Calculations with PET-OMAD-S in UPET supplied the surface energy and mean nearest-neighbour distance for the 16 films that contain carbon listed here.

| crystal | crystal structure | film | surface energy (J/m²) | mean nearest-neighbour distance (Å) |
|---|---|---|---|---|
| LiB2C4(010) | Amm2 | 3.9 Å | 3.79 | 1.521 |
| CaMgC4(010) | Cm | 7.4 Å | 0.46 | 1.604 |
| SiC(11-20) | R-3m | 4.6 Å | 2.48 | 1.636 |
| MoSiC2(11-20) | P6_3mc | 4.7 Å | 1.95 | 1.860 |
| TiSiC2(11-20) | P6_3mc | 4.8 Å | 2.03 | 1.869 |
| Al4C3(11-20) | R-3m | 5.0 Å | 2.07 | 1.949 |
| Si2GeSnC2(11-20) | P3m1 | 5.2 Å | 1.13 | 1.960 |
| Si3C(11-20) | P3m1 | 10.1 Å | 0.71 | 1.996 |
| NbSiGeC(11-20) | P3m1 | 3.7 Å | 1.35 | 2.043 |
| HfTaNb2C3(11-20) | R3m | 4.8 Å | 3.14 | 2.102 |
| TaNbC2(11-20) | P-6m2 | 6.1 Å | 2.56 | 2.111 |
| Si3Ge3SnC(010) | Cm | 11.4 Å | 1.07 | 2.156 |
| TaNb2C3(001) | Immm | 4.8 Å | 3.29 | 2.157 |
| Ta2NbC3(001) | I4/mmm | 13.5 Å | 1.55 | 2.167 |
| Zr3Hf3SiC2N3(010) | Cm | 15.0 Å | 3.21 | 2.204 |
| ZrC(110) | rock salt | 5.0 Å | 3.58 | 2.261 |

In this table, the surface energy and the mean nearest-neighbour distance show no clear relation to each other.